### A table of formation energy and band gap for crystals that contain oxygen

The formation energy and band gap shown below were not measured but calculated, with LDA in Quantum ESPRESSO 7.5, for 13 crystals that contain oxygen. The mean atomic mass in the table is not a result of the calculations. It follows directly from the chemical formula.

\begin{tabular}{lrrrr}
\hline
crystal & structure & mean atomic mass (u) & formation energy (eV/atom) & band gap (eV) \\
\hline
GaAgO2 & P3m1 & 52.40 & -1.14 & 0.0 \\
InAgO & Cmme & 79.56 & -0.40 & 0.0 \\
MoGeO4 & I-4m2 & 38.76 & -1.95 & 0.0 \\
Sr2NbWO6 & P4/m & 54.80 & -3.02 & 0.0 \\
ScAlSiO & R-3m & 29.01 & -1.58 & 0.0 \\
Sr2NbPbO6 & P4/mmm & 57.13 & -2.63 & 0.0 \\
Mg2HfPbO6 & Amm2 & 53.03 & -2.30 & 0.9 \\
Zr2TeSO2 & P2\_1 & 62.35 & -2.48 & 1.4 \\
HfWO5 & Cc & 63.19 & -3.00 & 2.0 \\
HfTiO4 & P-42\_1m & 48.39 & -3.67 & 2.4 \\
Li2TaSbO6 & R3 & 41.26 & -2.50 & 3.2 \\
La2AlGaO6 & P4/mmm & 47.05 & -3.37 & 3.4 \\
SiO2 & P3\_121 & 20.03 & -3.16 & 5.8 \\
\hline
\end{tabular}

In most cases, the crystal with the higher formation energy of a pair is also the one whose band gap is smaller, so one property tends to fall as the other rises. Not every pair follows the trend, however. Zr2TeSO2 has a higher formation energy than Sr2NbWO6, with -2.48 eV/atom compared with -3.02 eV/atom, but its band gap of 1.4 eV is larger than the 0.0 eV of Sr2NbWO6. Reading down the column, we find that the formation energy is highest for InAgO, at -0.40 eV/atom, and lowest for HfTiO4, at -3.67 eV/atom.